**Results for crystals that contain oxygen: volume per atom, birefringence and static permittivity**

In the table below are the volume per atom, birefringence and static permittivity of 6 crystals that contain oxygen. These values were not taken from elsewhere but calculated by us with r2SCAN in the unnamed code.

\begin{tabular}{lrrr}
\hline
crystal & volume per atom (Å³) & birefringence, extraordinary less ordinary index & static relative permittivity \\
\hline
ZnCO3 (R-3c) & 9.34 & -0.23 & 9.7 \\
PbTiO3 (R3m) & 12.54 & -0.17 & 177.6 \\
Al2O3 (R-3c) & 8.50 & -0.01 & 9.9 \\
LaYO3 (P-3m1) & 15.00 & -0.03 & 24.0 \\
Ca2ScBiO6 (R-3) & 13.17 & 0.01 & 37.1 \\
AlI3O9 (P6\_3) & 14.21 & -0.09 & 7.7 \\
\hline
\end{tabular}

Among these crystals, LaYO3 has the largest volume per atom, at 15.00 Å³, while Al2O3 has the smallest, at 8.50 Å³. Within this set, the birefringence does not follow the volume per atom in any recognisable way.